# Calculated density and mean nearest-neighbour distance of crystals that contain silicon

The table lists the density and mean nearest-neighbour distance of 11 crystals that contain silicon, calculated with r2SCAN in GPAW.

| crystal | structure | density (g/cm³) | mean nearest-neighbour distance (Å) |
|---|---|---|---|
| Ta2Mo2Si7Ge | Imm2 | 8.0 | 2.65 |
| NiPtSi | half-Heusler | 10.8 | 2.41 |
| Si2Ge5C | P-42m | 4.7 | 2.22 |
| VSiGe | Fdd2 | 6.2 | 2.51 |
| CoNiPtSi3 | Pmm2 | 8.1 | 2.33 |
| SiO2 | P4_2/mnm | 4.2 | 1.77 |
| Cu8Si3Ge | I4mm | 7.1 | 2.39 |
| Si3Sn | Pmma | 3.6 | 2.42 |
| TiAlSi | Fdd2 | 3.7 | 2.62 |
| HfNbCo4Si4 | Cmmm | 8.0 | 2.34 |
| Si3Ge | R-3 | 3.5 | 2.37 |

Between density and mean nearest-neighbour distance, the values in the table reveal no clear connection. The largest mean nearest-neighbour distance in the table belongs to Ta2Mo2Si7Ge, the smallest mean nearest-neighbour distance to SiO2.